### Table of mean nearest-neighbour distance and density for crystals that contain copper

Calculated data: mean nearest-neighbour distance and density of 8 crystals that contain copper. Method: WC. Program: SIESTA.

```
crystal        structure  mean nearest-neighbour distance (Å)  density (g/cm³)
Na4MgCu             I422                               3.0535             1.81
Cu3Pt             I4/mmm                               2.5824            12.90
GaInCu2O4          P-3m1                               1.9083             6.25
Cu3PdAs2           P-4m2                               2.4892             8.51
TaCu3Te4           P-43m                               2.6038             7.18
In4CuAg             I422                               2.8252             8.42
Ti2Al2Ni2CuRu       P4mm                               2.5485             6.83
Al4CuPt             I422                               2.5734             6.57
```

- For density, the top value is 12.90 g/cm³, for Cu3Pt. The bottom value is 1.81 g/cm³, for Na4MgCu.
- There is no clear link between mean nearest-neighbour distance and density here.
- The mean nearest-neighbour distance is almost equal for Cu3Pt (2.5824 Å) and TaCu3Te4 (2.6038 Å). The density is not: 12.90 g/cm³ against 7.18 g/cm³.